The values below are calculated with rVV10 in the unnamed code and cover the effective electron mass, ionisation energy, energy above the bulk and effective hole mass of 6 sheets that contain indium.

```
crystal           form  electron mass (mₑ)  ionisation energy (eV)  energy above the bulk (J/m²)  hole mass (mₑ)
ScInTe3       2 layers                0.28                   5.254                          0.35           0.216
InSbS         4 layers                0.18                   5.268                          0.39           3.513
HfIn2Se3  single layer                0.49                   4.276                          0.52           0.449
InS           2 layers                0.20                   6.204                          0.33           2.730
In2SiS3   single layer                0.76                   5.228                          0.42           1.698
InGeTe3       2 layers                0.07                   5.378                          0.38           0.231
```

A higher energy above the bulk largely goes together with a lower ionisation energy, though not for every pair of crystals. Compared with ScInTe3, InSbS has a higher energy above the bulk (0.39 J/m² against 0.35 J/m²) but a higher ionisation energy (5.268 eV against 5.254 eV), contrary to the trend. The energy above the bulk ranges from 0.33 J/m² for InS to 0.52 J/m² for HfIn2Se3.